For 15 crystals with the fluorite structure, the table lists elastic constant C11, density of states near the Fermi level, lattice parameter a and elastic constant C44. These are calculated values, obtained with PBE in VASP.

```
crystal  C11 (GPa)  DOS within 0.2 eV of the Fermi level (states/eV per atom)   a (Å)  C44 (GPa)
IrSn2          164                                                        0.5  6.4334       30.8
NiAs2          167                                                        0.3  5.8656       23.0
NbH2           274                                                        0.3  4.5560       89.3
ErH2           106                                                        2.4  5.2296       59.6
TiAl2           82                                                        0.7  6.2086        7.7
LiGa2           42                                                        0.4  5.9881        9.1
VH2            292                                                        0.5  4.2107       96.3
SnO2           468                                                        0.0  5.1483       12.0
NiPt2          186                                                        1.2  5.7633       39.1
CoCu2          107                                                        1.5  5.5341        8.8
AuBi2           86                                                        0.3  7.0801        3.2
NiSi2          179                                                        0.3  5.4434       69.5
LuH2           153                                                        0.2  5.0183       79.0
LaH2            90                                                        0.3  5.6553       47.5
CrH2           306                                                        0.6  4.1075      101.0
```

In most cases a larger lattice parameter a goes with a lower elastic constant C44, although there are exceptions. IrSn2 goes against this: its lattice parameter a is larger than that of CoCu2 (6.4334 Å against 5.5341 Å), yet its elastic constant C44 is higher (30.8 GPa against 8.8 GPa). Likewise, LaH2 has a lattice parameter a of 5.6553 Å and SnO2 one of 5.1483 Å, so the lattice parameter a of LaH2 is larger. Even so, the elastic constant C44 of LaH2 (47.5 GPa) is higher than that of SnO2 (12.0 GPa). Of all the crystals here, CrH2 has the highest elastic constant C44 (101.0 GPa) and AuBi2 the lowest (3.2 GPa). Although ErH2 and SnO2 share nearly the same lattice parameter a, 5.2296 Å against 5.1483 Å, the elastic constant C44 of ErH2 is 59.6 GPa and that of SnO2 is 12.0 GPa, a clear difference.